# Crystals that contain tantalum: mean nearest-neighbour distance and density of states near the Fermi level

None of the values below were measured. The mean nearest-neighbour distance and density of states near the Fermi level of these 11 crystals that contain tantalum were calculated with PBEsol in VASP.

| crystal | structure | mean nearest-neighbour distance (Å) | DOS within 0.2 eV of the Fermi level (states/eV per atom) |
|---|---|---|---|
| TaAlCo4 | F-43m | 2.44 | 1.224 |
| TaCu6W | P-6m2 | 2.57 | 0.758 |
| Zr2TaNbSi4 | P2/m | 2.59 | 0.584 |
| Sc2Ta2Al3 | P6/mmm | 2.70 | 0.583 |
| TaSi | I-4m2 | 2.52 | 0.511 |
| Ta4RuN5 | P-6m2 | 2.17 | 0.396 |
| TaNbN | Cm | 2.14 | 0.365 |
| TaNb4C5 | C2/m | 2.21 | 0.347 |
| Ta2CS | R-3m | 2.29 | 0.327 |
| HfTa2MoC4 | R3m | 2.21 | 0.313 |
| TaWGe4 | Cmmm | 2.71 | 0.280 |

Looking at mean nearest-neighbour distance alone, TaWGe4 leads with 2.71 Å, and TaNbN trails with 2.14 Å. Set side by side, the mean nearest-neighbour distances and densities of states near the Fermi level in the table do not follow each other in any obvious way.